### Distance to the site's neighbours, maximum gap near the Fermi level and change in volume per atom of point defects in crystals that contain molybdenum

Listed below are 15 point defects in crystals that contain molybdenum together with their distance to the site's neighbours, maximum gap near the Fermi level and change in volume per atom. All values were calculated with rev-vdW-DF2 using VASP.

<table>
<tr><th>crystal</th><th>crystal structure</th><th>defect</th><th>mean distance to neighbours (Å)</th><th>max. gap near the Fermi level (eV)</th><th>change in volume (%)</th></tr>
<tr><td>Mo2Te3Se</td><td>P3m1</td><td>8.33% Bi</td><td>2.89</td><td>0.359</td><td>-0.469</td></tr>
<tr><td>Mo4Te5Se3</td><td>Pm</td><td>Bi-doped, cell of 24 atoms</td><td>2.88</td><td>0.570</td><td>0.726</td></tr>
<tr><td>WMo3Te8</td><td>P-6m2</td><td>I-doped, cell of 36 atoms</td><td>2.82</td><td>0.518</td><td>-0.240</td></tr>
<tr><td>WMoTe4</td><td>P-6m2</td><td>Nb-doped, cell of 24 atoms</td><td>2.79</td><td>0.506</td><td>0.352</td></tr>
<tr><td>MoTe2</td><td>P6_3/mmc</td><td>6.25% I</td><td>2.77</td><td>0.588</td><td>-0.271</td></tr>
<tr><td>WMoTe2Se2</td><td>Pm</td><td>Ta-doped, cell of 24 atoms</td><td>2.68</td><td>0.783</td><td>0.309</td></tr>
<tr><td>Mo2TeSe3</td><td>P-6m2</td><td>Br-doped, cell of 36 atoms</td><td>2.60</td><td>0.440</td><td>-0.955</td></tr>
<tr><td>WMo3Te4Se4</td><td>Pm</td><td>12.5% As</td><td>2.57</td><td>0.552</td><td>-1.778</td></tr>
<tr><td>Mo4Te5S3</td><td>Cm</td><td>Se-doped, cell of 24 atoms</td><td>2.57</td><td>0.332</td><td>0.798</td></tr>
<tr><td>Mo2Se3S</td><td>P3m1</td><td>As-doped, cell of 24 atoms</td><td>2.56</td><td>0.590</td><td>-0.910</td></tr>
<tr><td>WMoSe2S2</td><td>P3m1</td><td>Sc-doped, cell of 24 atoms</td><td>2.55</td><td>0.278</td><td>1.912</td></tr>
<tr><td>WMo3Se3S5</td><td>Pm</td><td>As-doped, cell of 24 atoms</td><td>2.55</td><td>0.636</td><td>-0.257</td></tr>
<tr><td>W3MoS8</td><td>Pmm2</td><td>12.5% P</td><td>2.43</td><td>0.514</td><td>-0.967</td></tr>
<tr><td>MoTeSe</td><td>P-6m2</td><td>12.5% P, −2.4% biaxial strain in the (0001) plane</td><td>2.42</td><td>0.271</td><td>-1.824</td></tr>
<tr><td>WMo3S8</td><td>Pmm2</td><td>P-doped, cell of 24 atoms</td><td>2.42</td><td>0.482</td><td>-0.908</td></tr>
</table>

When the distance to the site's neighbours and the maximum gap near the Fermi level are compared across the table, no consistent relation is found. Of all crystals in the table, MoTeSe with 12.5% P has the smallest maximum gap near the Fermi level (0.271 eV) and Ta-doped WMoTe2Se2 the largest (0.783 eV). The distance to the site's neighbours of As-doped Mo2Se3S, 2.56 Å, is close to that of Sc-doped WMoSe2S2, 2.55 Å. The maximum gap near the Fermi level, however, is 0.590 eV for As-doped Mo2Se3S and 0.278 eV for Sc-doped WMoSe2S2.